# Poisson's ratio and mean nearest-neighbour distance across crystals that contain oxygen

Each of the 13 crystals that contain oxygen below appears with its Poisson's ratio and mean nearest-neighbour distance. The values come from calculations with SevenNet-0 in SevenNet.

\begin{tabular}{lrr}
\hline
crystal & Poisson's ratio & mean nearest-neighbour distance (Å) \\
\hline
WTeO6 (R32) & 0.085 & 1.931 \\
SnSiO4 (Pc) & 0.183 & 1.741 \\
SrPbO3 (cubic perovskite) & 0.258 & 2.322 \\
NaLi7HfO6 (P1) & 0.259 & 1.968 \\
MgGeO3 (Cm) & 0.292 & 1.847 \\
LaYSc2O6 (Pmn2\_1) & 0.298 & 2.154 \\
Ba2RuSnO6 (Fm-3m) & 0.300 & 2.227 \\
Mg2TiSiO6 (R-3) & 0.306 & 1.876 \\
HfSiSn2O8 (Pmmm) & 0.306 & 1.970 \\
LiAgO (I4/mmm) & 0.311 & 2.019 \\
Ca2YRuO6 (C2/m) & 0.333 & 2.084 \\
MgSiO3 (Ibam) & 0.371 & 1.698 \\
MgCo3O4 (Cm) & 0.397 & 1.988 \\
\hline
\end{tabular}

SrPbO3 has the largest mean nearest-neighbour distance in the table, 2.322 Å, and MgSiO3 the smallest, 1.698 Å. The Poisson's ratio varies from crystal to crystal without any evident link to the mean nearest-neighbour distance. With almost equal mean nearest-neighbour distance (1.968 Å for NaLi7HfO6, 1.988 Å for MgCo3O4), the two crystals still reach quite different values of Poisson's ratio, 0.259 and 0.397.